Maximum atomic spin moment and maximum gap near the Fermi level of point defects in crystals that contain chlorine

The following table summarizes the maximum atomic spin moment and maximum gap near the Fermi level of 10 point defects in crystals that contain chlorine, as calculated with GPAW 26.7.0 at the HSE06@PBE level. The atomic positions and cell parameters had been optimized with PBE+D3(BJ) before these calculations were performed.

```
crystal    crystal structure                                                                      defect  max. spin moment of an atom (μB)  max. gap near the Fermi level (eV)
MgCl2                   R-3m                            6.25% Se, +2% biaxial strain in the (0001) plane                              0.34                                 3.7
Mg3Cl5F                 P3m1                                           Cl interstitial, cell of 37 atoms                              0.25                                 3.7
MgZnCl4                 C2/m                                                                      25% Ga                              0.34                                 3.0
Mg2BrCl3                P3m1                                  Cl vacancy (site 3 of 3), cell of 23 atoms                              0.03                                 2.7
ZrCl4                   P2/c                                                   S-doped, cell of 30 atoms                              0.42                                 2.5
Pb2I3Cl                 P3m1                                            H interstitial, cell of 37 atoms                              0.07                                 2.1
CdCl2                   R-3m                                                                      25% Sb                              0.35                                 1.8
HfNCl                   R-3m  N interstitial, +1.6% biaxial strain in the (0001) plane, cell of 25 atoms                              0.19                                 1.6
Al2PBrCl2               P2/m                                                  Zr-doped, cell of 24 atoms                              0.50                                 1.3
BiSCl                   Pnma                                                  Ge-doped, cell of 24 atoms                              0.16                                 1.2
```

For the crystals in the table, the maximum atomic spin moment gives no clear indication of the maximum gap near the Fermi level. The maximum atomic spin moment ranges from 0.03 μB for the Cl vacancy in Mg2BrCl3 to 0.50 μB for Zr-doped Al2PBrCl2.